## Calculated Young's modulus and transverse speed of sound of crystals that contain copper

Calculations with MACE-MPA-0 in MACE 0.3.16 give the Young's modulus and transverse speed of sound for each of the 18 crystals that contain copper in the table.

| crystal | structure | Young's modulus (GPa) | transverse speed of sound (km/s) |
|---|---|---|---|
| CuRu | R-3m | 208.9 | 2.74 |
| Co3NiCu4 | C2 | 191.5 | 2.88 |
| TiAlCu | I4mm | 168.6 | 3.52 |
| Cu3Ir | Cmmm | 162.1 | 2.19 |
| Al6CuRu2 | C2/m | 156.9 | 3.24 |
| Cu2Ru | Immm | 155.7 | 2.39 |
| GaCuW2O8 | P2 | 128.1 | 2.49 |
| ScGaCu2O4 | P-31m | 126.6 | 3.03 |
| Ga2CuAuO4 | P-6m2 | 122.4 | 2.39 |
| AlCu6Rh | P-6m2 | 118.1 | 2.27 |
| Be3CuS4 | P-43m | 82.2 | 3.27 |
| BaCuRuAs2 | I-4m2 | 69.5 | 1.95 |
| Cu2AuPdSn2 | P4/nmm | 63.2 | 1.49 |
| ZnCuAgSnS4 | I-4 | 53.6 | 2.08 |
| CuAuSnBi | P2/m | 51.9 | 1.33 |
| Cu2AgAuSn2 | I4mm | 48.4 | 1.33 |
| KCuO | P4/mmm | 47.3 | 2.43 |
| Cu2Ag10Sn3Sb | Pm | 44.4 | 1.31 |

No crystal in the table has a Young's modulus above that of CuRu, which is 208.9 GPa, and none has one below that of Cu2Ag10Sn3Sb, which is 44.4 GPa. There is a general trend in the table. When the Young's modulus is higher, the transverse speed of sound is in most cases higher as well. Compare Cu3Ir with Be3CuS4: the Young's modulus is higher for Cu3Ir (162.1 GPa) than for Be3CuS4 (82.2 GPa), while the transverse speed of sound of Cu3Ir (2.19 km/s) is lower than that of Be3CuS4 (3.27 km/s). This is an exception to the tendency. Another case is BaCuRuAs2 against KCuO. With 69.5 GPa, BaCuRuAs2 has a higher Young's modulus than KCuO, which has 47.3 GPa. Even so, the transverse speed of sound of BaCuRuAs2, 1.95 km/s, is lower than that of KCuO, 2.43 km/s. Averaged over the 5 crystals that contain tin, the Young's modulus comes to 52.3 GPa, compared with 133.7 GPa for the rest.